Summary of density, volume per atom and net spin moment per atom for crystals that contain manganese

For 10 crystals that contain manganese, the density, volume per atom and net spin moment per atom were calculated with rSCAN, using VASP, and are summarised in the table.

| crystal | structure | density (g/cm³) | volume per atom (Å³) | net moment per atom (μB) |
|---|---|---|---|---|
| MnNi2Sb | Heusler | 8.954 | 13.635 | 1.073 |
| MnPd2Sb | Heusler | 9.708 | 16.657 | 1.123 |
| MnCdSe2 | R3m | 4.954 | 27.258 | 1.250 |
| MnCdTe2 | R3m | 5.201 | 33.725 | 1.250 |
| MnCo2Pb | Heusler | 11.361 | 13.886 | 1.359 |
| MnAu2 | I4/mmm | 14.842 | 16.739 | 1.404 |
| MnInCo2 | Heusler | 8.882 | 13.443 | 1.431 |
| Mn3WO6 | R-3 | 6.289 | 11.741 | 1.500 |
| MnCo2Sb | Heusler | 9.213 | 13.273 | 1.500 |
| MnNi | CsCl type | 7.615 | 12.390 | 2.389 |

A larger volume per atom mostly goes with a smaller net spin moment per atom. An exception is seen for MnAu2 and MnNi2Sb: MnAu2 has the larger volume per atom of the two (16.739 Å³ against 13.635 Å³), yet its net spin moment per atom is larger (1.404 μB against 1.073 μB). Of the crystals listed, MnNi has the largest net spin moment per atom, at 2.389 μB, and MnNi2Sb the smallest, at 1.073 μB.